For each of 13 crystals that contain carbon, the volume per atom and density of states near the Fermi level given in the table were obtained from SOGGA calculations carried out with VASP.

```
crystal          volume per atom (Å³)  DOS within 0.2 eV of the Fermi level (states/eV per atom)
TiVCN (P4mm)                     9.03                                                        0.5
ZrHf3C4 (Cmmm)                  12.27                                                        0.1
TiVC (P4/nmm)                   11.32                                                        0.8
ZrV2CN2 (Imm2)                   9.79                                                        0.6
ZrTa3C4 (Cmmm)                  11.27                                                        0.3
Hf4CN2 (I-4m2)                  13.18                                                        0.6
HfTa3C4 (Pmmm)                  11.16                                                        0.3
Ta2Nb2CN (P3m1)                 13.43                                                        0.4
ZrTa3C4 (Pmmm)                  11.27                                                        0.3
Zr4CN2 (I-4m2)                  13.80                                                        0.6
ZrMo2CN2 (Imm2)                 10.74                                                        0.4
Ti4CN2 (I-4m2)                  10.72                                                        0.6
TiNbCN (P4mm)                   10.16                                                        0.4
```

Of all entries, Zr4CN2 has the largest volume per atom and TiVCN the smallest volume per atom, at 13.80 Å³ and 9.03 Å³ respectively. Within this set, the volume per atom offers no reliable guide to the density of states near the Fermi level. Although TiVC and ZrTa3C4 (Cmmm) are close in volume per atom, at 11.32 Å³ and 11.27 Å³, their density of states near the Fermi level differs markedly, being 0.8 states/eV per atom and 0.3 states/eV per atom respectively.

It should be kept in mind that such calculations do not show whether every one of these crystals can be synthesised. Some are known only on paper.